For 10 crystals of space group P3m1 that contain iridium we calculated Poisson's ratio, Debye temperature, Young's modulus and longitudinal speed of sound with MACE-MPA-0, using MACE, and collected the results in the table.

```
crystal      Poisson's ratio  elastic Debye temperature (K)  Young's modulus (GPa)  longitudinal speed of sound (km/s)
Ni2Ir3RuSi3            0.409                         250.76                  103.7                                4.61
CuAgIrMo               0.351                         271.74                  137.2                                4.20
CuAgPtIr               0.346                         265.60                  159.4                                4.04
Pt3Ir5Si4              0.353                         274.64                  169.4                                4.25
CuAgIrRu               0.332                         300.49                  170.5                                4.38
Al3NiIrRu              0.310                         444.93                  237.3                                6.02
NiCuIr                 0.310                         378.15                  252.3                                5.05
Co2NiIr                0.306                         422.97                  281.2                                5.52
Co2Ir                  0.288                         438.13                  332.6                                5.60
NiIr2Ru                0.297                         412.64                  378.8                                5.51
```

In most pairs, the crystal with the higher Young's modulus has the lower Poisson's ratio. An exception appears with Pt3Ir5Si4 (Young's modulus 169.4 GPa, Poisson's ratio 0.353) and CuAgIrMo (Young's modulus 137.2 GPa, Poisson's ratio 0.351): the crystal with the higher Young's modulus, Pt3Ir5Si4, has the higher Poisson's ratio. A mean Young's modulus of 155.7 GPa holds for the 3 crystals that contain silver, compared with 250.8 GPa for the others. The highest Young's modulus in the table belongs to NiIr2Ru, at 378.8 GPa. At the other end is Ni2Ir3RuSi3, with 103.7 GPa.